We calculated the maximum atomic spin moments of 9 crystals of space group C2/m that contain nitrogen with r2SCAN, using the unnamed plane-wave code, and the results are given below. All structures had first been relaxed with PBEsol. The mean atomic mass followed directly from the chemical formula.

| crystal | max. spin moment of an atom (μB) | mean atomic mass (u) |
|---|---|---|
| Ta4VCr2N7 | 2.278 | 69.8 |
| Hf4VCr2N7 | 2.524 | 69.1 |
| Nb3CrN4 | 2.228 | 48.3 |
| Nb4VCr2N7 | 2.263 | 44.6 |
| Zr4VCr2N7 | 2.514 | 44.1 |
| Ti4CrMoN6 | 2.119 | 35.3 |
| Ti3Cr2N5 | 2.057 | 31.8 |
| Ti2CrN3 | 2.044 | 31.6 |
| Ti3CrN4 | 1.981 | 31.5 |

Where the maximum atomic spin moment was larger, the mean atomic mass was usually higher too. One exception was Zr4VCr2N7: its maximum atomic spin moment was larger than that of Nb3CrN4 (2.514 μB against 2.228 μB), yet its mean atomic mass was lower (44.1 u against 48.3 u). Averaged over the 4 crystals that contain titanium, the maximum atomic spin moment was 2.050 μB, compared with 2.361 μB for the others.